**Surface energy and electron affinity in films with (110) faces**

Calculations with PBE in GPAW gave the surface energy and electron affinity of 17 films with (110) faces. The table shows the results.

```
crystal         crystal structure    film  surface energy (J/m²)  electron affinity (eV)
SnS2(110)                    Pa-3   6.8 Å                  −0.05                   5.247
TlAs(110)             zinc blende  13.5 Å                   0.30                   4.600
CdSe(110)             zinc blende   8.8 Å                   0.26                   4.395
HfTiO4(110)              I4_1/amd   9.6 Å                   0.84                   4.334
GaP(110)              zinc blende   9.7 Å                   0.79                   4.206
BSb(110)              zinc blende   3.7 Å                   0.92                   4.095
ZnCl2(110)                  I-42d   8.3 Å                   0.21                   4.011
Ta2O5(110)                   Cmmm   7.4 Å                   0.54                   3.916
HgTe(110)             zinc blende   4.7 Å                   0.08                   3.801
ZnTe(110)             zinc blende  13.1 Å                   0.25                   3.624
MgTe(110)             zinc blende  11.5 Å                   0.32                   3.319
PbS(110)                rock salt   4.2 Å                   0.16                   3.066
Cs2KScCl6(110)              Fm-3m  15.7 Å                   0.16                   2.731
NaBr(110)               rock salt   4.3 Å                   0.21                   2.332
NaCl(110)               rock salt   4.0 Å                   0.27                   2.047
KI(110)                 CsCl type   6.1 Å                   0.11                   1.980
NaC(110)                 I4_1/acd   7.2 Å                   0.44                   1.545
```

Of all crystals here, BSb(110) has the highest surface energy, with 0.92 J/m². At the other end is SnS2(110), with −0.05 J/m². We find no clear link between the surface energy and the electron affinity here.